# Calculated volume per atom, product of resistivity and mean free path, shear modulus and Drude plasma energy for a set of crystals of space group Fm-3m

The table lists volume per atom, product of resistivity and mean free path, shear modulus and Drude plasma energy for 6 crystals of space group Fm-3m, calculated at the PBE level with VASP.

```
crystal  volume per atom (Å³)  resistivity × mean free path (×10⁻¹⁶ Ω m²)  shear modulus (GPa)  Drude plasma energy (eV)
AlCu3                   12.58                                         7.2                34.30                      9.03
NbMo3                   16.28                                         7.2               104.64                      7.50
NbW3                    16.53                                         8.6               118.88                      7.17
CrW3                    15.12                                         9.1               134.97                      5.53
InMo3                   16.95                                        10.6                41.86                      4.56
Fe3Si                   10.98                                        10.8                95.35                      3.98
```

Here the volume per atom does not follow the shear modulus in any evident way. The shear modulus ranges from 34.30 GPa for AlCu3 to 134.97 GPa for CrW3.

Densities from PBE are usually slightly too low, since its volumes are slightly larger than measured.